**Summary of volume per atom, density and band gap in crystals of two elements**

The table lists the volume per atom, density and band gap of 10 crystals of two elements, calculated with r2SCAN+D4 in the unnamed plane-wave code. Unlike the other columns, the mean atomic mass follows directly from the formula.

| crystal | structure | volume per atom (Å³) | mean atomic mass (u) | density (g/cm³) | band gap (eV) |
|---|---|---|---|---|---|
| CaF2 | P6_3/mmc | 11.9 | 26.0 | 3.628 | 6.969 |
| SiC | P6_3mc | 10.3 | 20.0 | 3.244 | 2.393 |
| MgF2 | rutile | 10.8 | 20.8 | 3.200 | 8.116 |
| CaF2 | Pnma | 12.2 | 26.0 | 3.546 | 8.777 |
| CaF2 | fluorite | 13.3 | 26.0 | 3.241 | 8.066 |
| GaSb | wurtzite | 28.4 | 95.7 | 5.591 | 0.447 |
| ZnS | P6_3mc | 19.4 | 48.7 | 4.181 | 2.780 |
| CF4 | C2/c | 12.6 | 17.6 | 2.326 | 10.488 |
| CaF2 | Pnnm | 15.7 | 26.0 | 2.745 | 7.621 |
| GaAs | wurtzite | 22.5 | 72.3 | 5.346 | 1.065 |

In this set, the band gap is largest for CF4 (10.488 eV) and smallest for GaSb (0.447 eV). Broadly, a larger band gap goes with a lower density in this set. Compare CaF2 (Pnma) and CaF2 (Pnnm): CaF2 (Pnma) has the larger band gap, 8.777 eV against 7.621 eV, yet its density of 3.546 g/cm³ is higher than the 2.745 g/cm³ found for CaF2 (Pnnm). Another exception is CaF2 (P6_3/mmc). Compared with SiC, it has a larger band gap, 6.969 eV against 2.393 eV, yet a density that is higher, 3.628 g/cm³ against 3.244 g/cm³. Mean band gap: 8.339 eV for the 6 crystals that contain fluorine, 1.671 eV for the others.